Listed here are 7 crystals that contain tellurium with their minimum direct gap, effective hole mass and effective electron mass, calculated at the revTPSS level using VASP 6.6.1. The crystal structures were relaxed beforehand with a different method, PBE. The mean atomic mass is fixed by the formula of each crystal and is therefore not a calculated result.

| crystal | mean atomic mass (u) | minimum direct gap (eV) | hole mass (mₑ) | electron mass (mₑ) |
|---|---|---|---|---|
| Li2ZrTeO6 (R3) | 32.9 | 3.39 | 2.58 | 0.770 |
| Li2GeTeO6 (R3) | 31.0 | 2.02 | 2.01 | 0.507 |
| Li2SnTeO6 (R3) | 35.6 | 2.01 | 2.51 | 0.439 |
| ZnCdTe2 (R3m) | 108.2 | 0.83 | 0.19 | 0.079 |
| Zn7Te5Se2 (R3m) | 89.5 | 0.71 | 0.24 | 0.103 |
| Cd3TeSeS (Imm2) | 96.0 | 0.62 | 0.20 | 0.076 |
| Cd6HgTe7 (R3m) | 126.3 | 0.39 | 0.13 | 0.044 |

Of the crystals in the table, Li2ZrTeO6 has the largest effective electron mass (0.770 mₑ) and Cd6HgTe7 the smallest (0.044 mₑ). As a tendency, the effective electron mass and the minimum direct gap rise together: the crystals whose effective electron mass is larger are mostly those whose minimum direct gap is larger. Compared with ZnCdTe2, Zn7Te5Se2 has a larger effective electron mass, 0.103 mₑ against 0.079 mₑ. Its minimum direct gap, however, is smaller: 0.71 eV for Zn7Te5Se2 and 0.83 eV for ZnCdTe2. Taking the 3 crystals that contain oxygen as a group, I obtain a mean effective electron mass of 0.572 mₑ, against 0.075 mₑ for all other entries.